### Calculated density of states near the Fermi level and work function for films with (100) faces that contain nickel

This table lists density of states near the Fermi level and work function for 6 films with (100) faces that contain nickel, all calculated with WC in SIESTA. Before any of this, the crystal structures were relaxed using PBE.

```
crystal        crystal structure    film  DOS within 0.2 eV of the Fermi level (states/eV per atom)  work function (eV)
VNi3(100)                 I4/mmm   3.5 Å                                                      1.589                4.40
Ni3Te2(100)               P2_1/m  12.2 Å                                                      1.028                4.29
TiNi4W(100)                 C2/m  11.7 Å                                                      0.944                4.34
CoNiSiGe(100)               P2_1   4.6 Å                                                      0.666                4.54
NiPtSiGe(100)             Pmn2_1   7.1 Å                                                      0.455                4.64
NiPdSi2(100)                P2_1  13.6 Å                                                      0.359                4.83
```

VNi3(100) has the highest density of states near the Fermi level here, 1.589 states/eV per atom. At the other end is NiPdSi2(100), with 0.359 states/eV per atom. Density of states near the Fermi level and work function mostly pull in opposite directions in this table. It doesn't hold for VNi3(100) compared with Ni3Te2(100). Its density of states near the Fermi level is higher (1.589 states/eV per atom against 1.028 states/eV per atom), yet its work function, at 4.40 eV, is larger than that of Ni3Te2(100), at 4.29 eV.